For 17 crystals of 5 elements, the band gaps were calculated with VASP at the mBJ level. The results are given in the table. The geometries used were obtained from a preceding relaxation with PBE. The column for the mean atomic mass is given by the formula and does not depend on the calculations.

| crystal | band gap (eV) | mean atomic mass (u) |
|---|---|---|
| Pb4TeSeSO (P2/m) | 0.3 | 135 |
| AlGa2InSb3As (Cm) | 0.0 | 90 |
| Ga4Ag4TeSeS6 (P1) | 1.8 | 69 |
| Na2BiSbSeS3 (Imm2) | 0.6 | 69 |
| KHf2AlS5O (Amm2) | 1.8 | 60 |
| Mg3Zn2Cd3Se3S5 (Cm) | 2.9 | 59 |
| BaSrZn2N2F2 (P4mm) | 2.4 | 53 |
| LuScTaNbO8 (P2) | 4.4 | 52 |
| Na3Ta2AgSb2O12 (R3) | 2.2 | 49 |
| Ba2SrTi2SnO9 (Cmmm) | 3.1 | 48 |
| Hf3Si2Ge2SnO16 (Pmm2) | 3.3 | 46 |
| BaCSNCl (P2_1/m) | 5.1 | 46 |
| KNaTaNbO6 (Pmmm) | 2.8 | 43 |
| BaCNClO (P2_1/m) | 6.9 | 43 |
| YAl2Ga4InN8 (Cm) | 2.8 | 41 |
| Na2NiH4Se2O10 (P-1) | 5.1 | 22 |
| RbBe2BO3F2 (R32) | 9.8 | 22 |

A higher mean atomic mass is, in most cases, accompanied by a smaller band gap. LuScTaNbO8 goes against this: its mean atomic mass is higher than that of KNaTaNbO6 (52 u against 43 u), yet its band gap is larger (4.4 eV against 2.8 eV). A further exception is observed for Hf3Si2Ge2SnO16 and YAl2Ga4InN8: the mean atomic mass of Hf3Si2Ge2SnO16 is higher (46 u against 41 u), but its band gap is larger than that of YAl2Ga4InN8 (3.3 eV against 2.8 eV). A mean band gap of 0.9 eV is obtained for the 3 crystals that contain antimony, compared with 3.8 eV for the rest.